The table lists the lattice parameter a and density of states near the Fermi level of 9 crystals of space group I4/mmm that contain carbon, which we calculate with LDA in Quantum ESPRESSO 7.5.

| crystal | a (Å) | DOS within 0.2 eV of the Fermi level (states/eV per atom) |
|---|---|---|
| Ti2VCN2 | 2.92 | 0.390 |
| Ti2VC3 | 2.97 | 0.346 |
| Ti2MoCN2 | 2.98 | 0.428 |
| HfTi2CN2 | 3.08 | 0.356 |
| HfNb2CN2 | 3.13 | 0.391 |
| Hf2TiC3 | 3.18 | 0.136 |
| Zr2HfCN2 | 3.21 | 0.252 |
| ZrHf2C3 | 3.25 | 0.133 |
| LaC2 | 3.86 | 0.327 |

The lattice parameter a is largest for LaC2, at 3.86 Å, and smallest for Ti2VCN2, at 2.92 Å. The lattice parameter a and the density of states near the Fermi level tend to run in opposite directions: where the lattice parameter a is larger, the density of states near the Fermi level is usually lower.

A case that does not fit is the comparison of HfNb2CN2 (lattice parameter a 3.13 Å, density of states near the Fermi level 0.391 states/eV per atom) with Ti2VC3 (lattice parameter a 2.97 Å, density of states near the Fermi level 0.346 states/eV per atom), where the larger lattice parameter a is accompanied by a higher density of states near the Fermi level. The mean lattice parameter a is 3.03 Å among the 5 crystals that contain titanium and 3.36 Å among the others.